The table below lists the minimum direct gap and density of 20 crystals of space group P6_3mc. I calculated all values with PBEsol in VASP.

| crystal | minimum direct gap (eV) | density (g/cm³) |
|---|---|---|
| MgZn4O5 | 1.0 | 5.122 |
| LiZnSb | 0.4 | 5.418 |
| Mg2ZnO3 | 2.0 | 3.780 |
| TaAlC2 | 1.1 | 7.465 |
| BaNiO3 | 1.2 | 6.259 |
| RbCdCl3 | 3.5 | 3.572 |
| CaAlSbO | 1.3 | 4.001 |
| HfSiO4 | 4.9 | 3.262 |
| Zn2HgTe3 | 0.3 | 6.569 |
| AlPO4 | 5.5 | 1.909 |
| CsSnAs | 0.5 | 5.174 |
| SiPb6O8 | 2.3 | 7.881 |
| ZnBeS2 | 3.2 | 3.445 |
| Cd3Te2Se | 0.3 | 5.774 |
| AlGa2As3 | 0.7 | 4.752 |
| SiGe6O8 | 2.6 | 4.120 |
| CaGaAsO | 1.6 | 4.466 |
| ScAlCO | 2.3 | 3.602 |
| SiCO4 | 5.8 | 2.154 |
| Mg2CdO3 | 1.1 | 4.351 |

I see a general tendency for the minimum direct gap to be smaller when the density is higher. It is a tendency, not a law. The rule does not hold for SiPb6O8 compared with AlGa2As3. Its density is higher (7.881 g/cm³ versus 4.752 g/cm³), but its minimum direct gap is larger (2.3 eV versus 0.7 eV). The densities range from 1.909 g/cm³ for AlPO4 up to 7.881 g/cm³ for SiPb6O8.